**Calculated elastic constant C44 and Poisson's ratio of crystals that contain titanium**

The table brings together 9 crystals that contain titanium and their elastic constant C44 and Poisson's ratio, every figure the result of a calculation with PET-OMat-S, run in UPET.

| crystal | structure | C44 (GPa) | Poisson's ratio |
|---|---|---|---|
| LaTi2SbO6 | R3 | 53.73 | 0.30 |
| Ti2GaMo | P4/mmm | 53.75 | 0.31 |
| TiInAs2 | P3m1 | 7.50 | 0.43 |
| Ti5Co11 | P4mm | 100.74 | 0.32 |
| ZrTi4N5 | R-3m | 167.67 | 0.26 |
| TiAlNiCu | P4mm | 90.16 | 0.39 |
| Ti4Ir7Ge6 | Im-3m | 78.47 | 0.31 |
| Ti2NbSiC2 | P-6m2 | 148.33 | 0.23 |
| TiTaVC3 | P3m1 | 203.87 | 0.22 |

The Poisson's ratio and the elastic constant C44 pull in opposite directions for most of these crystals, a higher Poisson's ratio generally coming with a lower elastic constant C44. The comparison of Ti5Co11 with LaTi2SbO6 goes against the trend. With 0.32 to 0.30, Ti5Co11 has the higher Poisson's ratio, but with 100.74 GPa to 53.73 GPa, its elastic constant C44 is the higher of the two. No crystal in the table has an elastic constant C44 above that of TiTaVC3, which comes to 203.87 GPa, and none falls below that of TiInAs2, at 7.50 GPa.